Crystals of space group Pm-3m: Young's modulus, density, Poisson's ratio and Debye temperature

Below are Young's modulus, density, Poisson's ratio and Debye temperature of 9 crystals of space group Pm-3m. All values were calculated with PET-MAD-S 1.6 in UPET.

| crystal | Young's modulus (GPa) | density (g/cm³) | Poisson's ratio | elastic Debye temperature (K) |
|---|---|---|---|---|
| Ca3AsI3 | 50.33 | 3.964 | 0.23 | 230.0 |
| Ca3AsCl3 | 67.46 | 2.635 | 0.21 | 355.7 |
| Ca4Te3Se | 69.00 | 4.161 | 0.22 | 273.0 |
| ScIn3N4 | 280.59 | 7.534 | 0.24 | 553.9 |
| Sr3BiN | 86.42 | 5.669 | 0.18 | 272.9 |
| Mg3GaP | 52.82 | 2.542 | 0.31 | 331.6 |
| Ca3PbF8 | 97.34 | 4.585 | 0.30 | 390.0 |
| Ca3AsBr3 | 60.63 | 3.472 | 0.22 | 284.7 |
| Ca3SnTe4 | 65.05 | 4.805 | 0.24 | 242.2 |

Density is highest for ScIn3N4 (7.534 g/cm³) and lowest for Mg3GaP (2.542 g/cm³). A higher density generally goes with a higher Young's modulus here, though not in every case. Ca3AsI3 and Ca3AsCl3 go against this: Ca3AsI3 has the higher density (3.964 g/cm³ against 2.635 g/cm³) but the lower Young's modulus (50.33 GPa against 67.46 GPa).